For this table I ran GPAW with PBEsol on 15 crystals of space group C2 and took their band gaps from the output. I should mention that the geometries were relaxed beforehand with r2SCAN. I added the mean atomic mass for comparison, but it comes straight from the formula rather than from the calculations.

```json
[
  {"crystal": "TiGe2O6", "mean atomic mass (u)": 32.12, "band gap (eV)": 4.10},
  {"crystal": "In2Ag2SeS3", "mean atomic mass (u)": 77.57, "band gap (eV)": 0.21},
  {"crystal": "LuYTa2O8", "mean atomic mass (u)": 62.81, "band gap (eV)": 4.02},
  {"crystal": "Ti2WSi2Ge4", "mean atomic mass (u)": 69.58, "band gap (eV)": 0.00},
  {"crystal": "ZrTiSi3Ge", "mean atomic mass (u)": 49.33, "band gap (eV)": 0.00},
  {"crystal": "In2Cu2SeS3", "mean atomic mass (u)": 66.49, "band gap (eV)": 0.00},
  {"crystal": "Ti2WSi5Ge", "mean atomic mass (u)": 54.74, "band gap (eV)": 0.00},
  {"crystal": "Ga6Sb2AsP3", "mean atomic mass (u)": 69.14, "band gap (eV)": 0.37},
  {"crystal": "In2Au2SeS3", "mean atomic mass (u)": 99.84, "band gap (eV)": 1.25},
  {"crystal": "SiGe3O8", "mean atomic mass (u)": 31.16, "band gap (eV)": 3.81},
  {"crystal": "Li7Mn4CoO12", "mean atomic mass (u)": 21.64, "band gap (eV)": 0.00},
  {"crystal": "Ti2WSi3Ge3", "mean atomic mass (u)": 64.64, "band gap (eV)": 0.00},
  {"crystal": "ZrHfTi2Si6Ge2", "mean atomic mass (u)": 56.60, "band gap (eV)": 0.00},
  {"crystal": "Li2In2SeS3", "mean atomic mass (u)": 52.33, "band gap (eV)": 1.96},
  {"crystal": "Mg2SiSnN4", "mean atomic mass (u)": 31.43, "band gap (eV)": 2.19}
]
```

Mean atomic mass and band gap don't seem to be connected here in any obvious way.